**Table of mean nearest-neighbour distance and density for crystals that contain copper**

Here are 9 crystals that contain copper with their mean nearest-neighbour distance and density. The values come from PBEsol calculations run in VASP. The mean atomic mass is simply taken from each formula and isn't part of the calculated results.

```
crystal,structure,mean atomic mass (u),mean nearest-neighbour distance (Å),density (g/cm³)
Na2Cu2TeO6,C2/m,36.1,2.014,4.83
BeCu,CsCl type,36.3,2.308,6.36
GaCuC,half-Heusler,48.4,2.198,7.38
Cu4Hg2GeSnO8,Amm2,60.9,1.926,7.69
Li2CuI3,P-3m1,76.4,2.872,5.21
ZrCu,Cm,77.4,2.614,7.61
Mn2CuAgSb2,P-4m2,87.5,2.698,8.26
AlCuIr,P3m1,94.2,2.541,11.65
Cu4Au3,Imm2,120.7,2.584,14.43
```

- Crystals with a higher mean atomic mass mostly have a higher density as well, though not in every case.
- This does not hold for Li2CuI3 and GaCuC, though: the mean atomic mass of Li2CuI3 is higher (76.4 u compared with 48.4 u), yet its density is lower than that of GaCuC (5.21 g/cm³ compared with 7.38 g/cm³).
- Li2CuI3 comes out less dense than GaCuC despite its heavier atoms. This follows from the volume per atom: 24.4 Å³ for Li2CuI3, 10.9 Å³ for GaCuC. With density equal to mass over volume per atom, the extra room wins.
- The density runs from 4.83 g/cm³ for Na2Cu2TeO6 up to 14.43 g/cm³ for Cu4Au3.

One caveat: these calculations say nothing about whether every crystal here can be made, and some are known only on paper.